# Table of lattice parameter a, density and degree of spin polarisation near the Fermi level for crystals of space group P3m1

Each row is one of 11 crystals of space group P3m1. The columns hold lattice parameter a, density and degree of spin polarisation near the Fermi level. The values come from r2SCAN calculations run in VASP 6.6.1.

| crystal | a (Å) | density (g/cm³) | degree of spin polarisation (%) |
|---|---|---|---|
| VInAsN | 3.15 | 5.8 | 37.5 |
| FeNiPt2 | 2.69 | 15.4 | 59.3 |
| YScTi2O6 | 3.41 | 4.8 | 100.0 |
| CoNiPt2 | 2.68 | 15.7 | 62.7 |
| FeNi2Ir3Si3 | 3.86 | 11.2 | 14.1 |
| ZrCr2MoN4 | 2.96 | 7.1 | 15.4 |
| V2CoNi2Si4 | 3.78 | 5.4 | 50.7 |
| CoNi2Ir3Si3 | 3.82 | 11.3 | 21.0 |
| VSi3C4 | 3.09 | 3.6 | 18.9 |
| Zn2CdCuO4 | 3.27 | 6.0 | 96.4 |
| V3Pd3Pt2Ge2 | 4.05 | 9.6 | 37.8 |

The degree of spin polarisation near the Fermi level ranges from 14.1 % for FeNi2Ir3Si3 to 100.0 % for YScTi2O6. The degrees of spin polarisation near the Fermi level and the lattice parameters a in this table are not clearly related. VInAsN and V3Pd3Pt2Ge2 have nearly the same degree of spin polarisation near the Fermi level, 37.5 % and 37.8 %. Their lattice parameters a differ clearly, at 3.15 Å and 4.05 Å. For the 4 crystals that contain silicon, the degree of spin polarisation near the Fermi level averages 26.2 %. For all others it averages 58.4 %.